The following table gives density of states near the Fermi level and net spin moment per atom for 14 crystals that contain hafnium. Each value is a calculated one. The method is PBE, and the program is Quantum ESPRESSO.

```
crystal              DOS within 0.2 eV of the Fermi level (states/eV per atom)  net moment per atom (μB)
Hf3CrC2N2 (P4mm)                                                          0.24                      0.35
Sr2HfRuO6 (I4/m)                                                          0.28                      0.20
Sr2HfRuO6 (C2/m)                                                          0.28                      0.20
HfRuPb2O6 (C2/m)                                                          0.31                      0.20
HfRuSn2O6 (C2/m)                                                          0.34                      0.20
HfTiCrN3 (Imm2)                                                           0.35                      0.35
ZrHf2Cr2N5 (I4/mmm)                                                       0.38                      0.54
ZrHf2CrN4 (Pmm2)                                                          0.41                      0.34
Hf2VN3 (I4/mmm)                                                           0.45                      0.25
ZrHfNb2VN5 (Imm2)                                                         0.49                      0.10
HfCrF6 (Fm-3m)                                                            0.55                      0.50
HfCrC2 (R-3m)                                                             0.63                      0.39
Hf3Co3Si2Ge (P-62m)                                                       0.64                      0.08
HfMnIn2Si2 (P-3m1)                                                        0.66                      0.51
```

In this table, the net spin moment per atom of ZrHf2Cr2N5 is the largest, at 0.54 μB. That of Hf3Co3Si2Ge is the smallest, at 0.08 μB. There is no clear trend between the density of states near the Fermi level and the net spin moment per atom among these crystals.

We can split the table in two. The 6 crystals that contain chromium average 0.41 μB in net spin moment per atom. The others average 0.22 μB. The density of states near the Fermi level of HfCrC2 (0.63 states/eV per atom) is close to that of Hf3Co3Si2Ge (0.64 states/eV per atom). The net spin moment per atom is not. It is 0.39 μB for HfCrC2 and 0.08 μB for Hf3Co3Si2Ge.